Using ABINIT at the G0W0@LDA level, we have calculated the band gaps of 9 crystals of three elements, and the table below sets them side by side. The crystal structures used here had been relaxed beforehand with PBE. The mean atomic mass listed in the table follows from the formula of each crystal and does not depend on the calculations.

| crystal | structure | band gap (eV) | mean atomic mass (u) |
|---|---|---|---|
| TlAu3O2 | P-3m1 | 1.3 | 137.9 |
| Na3I2Cl | P-3m1 | 5.2 | 59.7 |
| BaTiO3 | P4mm | 3.4 | 46.6 |
| SrHCl | P4/nmm | 6.0 | 41.4 |
| SrTiO3 | P4mm | 3.5 | 36.7 |
| LiCuCl2 | P3m1 | 3.1 | 35.3 |
| LiNbO3 | cubic perovskite | 2.8 | 29.6 |
| CaTiO3 | cubic perovskite | 3.4 | 27.2 |
| NaLiO | half-Heusler | 5.2 | 15.3 |

The band gap is largest for SrHCl, where it reaches 6.0 eV, and smallest for TlAu3O2, where it comes to 1.3 eV. Within this set of crystals, the band gap and the mean atomic mass vary without any clear connection between them. If we separate out the 3 crystals that contain chlorine, their mean band gap comes to 4.8 eV, compared with 3.3 eV for the others.